# Results for crystals that contain magnesium: volume per atom, formation energy and transverse speed of sound

This table gives calculated values of the volume per atom, formation energy and transverse speed of sound for 12 crystals that contain magnesium. The calculations used PW91 and were carried out in SIESTA. Of the quantities listed, the mean atomic mass alone is taken from the formula and not from the calculations.

```
crystal,structure,volume per atom (Å³),formation energy (eV/atom),transverse speed of sound (km/s),mean atomic mass (u)
KMgBi,P4/nmm,34.52,-0.548,1.72,90.8
KMgSb,P4/nmm,32.63,-0.661,2.17,61.7
Mg2CdSb2,P-3m1,27.74,-0.208,1.08,80.9
KMgAs,P4/nmm,27.60,-0.775,2.58,46.1
MgCdAsCl,P-6m2,26.51,-0.735,2.02,61.8
KMgP,P4/nmm,25.52,-0.745,3.19,31.5
Li2MgPb,P6_3/mmc,23.42,-0.239,2.16,61.3
Mg3P2,P-3m1,20.11,-0.688,3.53,27.0
MgW2,cubic Laves,18.36,0.500,2.38,130.7
MgAg,CsCl type,18.36,-0.277,2.27,66.1
MgHg2N2,P-3m1,14.50,0.302,1.90,90.7
MgZn2N2,P-3m1,11.23,-0.413,3.28,36.6
```

As a rule, though with some deviations, the crystals whose mean atomic mass is higher are those whose transverse speed of sound is lower. A counterexample is provided by MgW2 and MgCdAsCl. With a mean atomic mass of 130.7 u, MgW2 exceeds the 61.8 u of MgCdAsCl in this respect, yet its transverse speed of sound is higher: 2.38 km/s, as opposed to 2.02 km/s for MgCdAsCl.

The values of the transverse speed of sound span the interval between 1.08 km/s, found for Mg2CdSb2, and 3.53 km/s, found for Mg3P2. For the crystals KMgP 3.19 km/s, KMgAs 2.58 km/s, KMgSb 2.17 km/s, KMgBi 1.72 km/s, related by substitution of one element down a group of the periodic table, each step brings a decrease in the transverse speed of sound.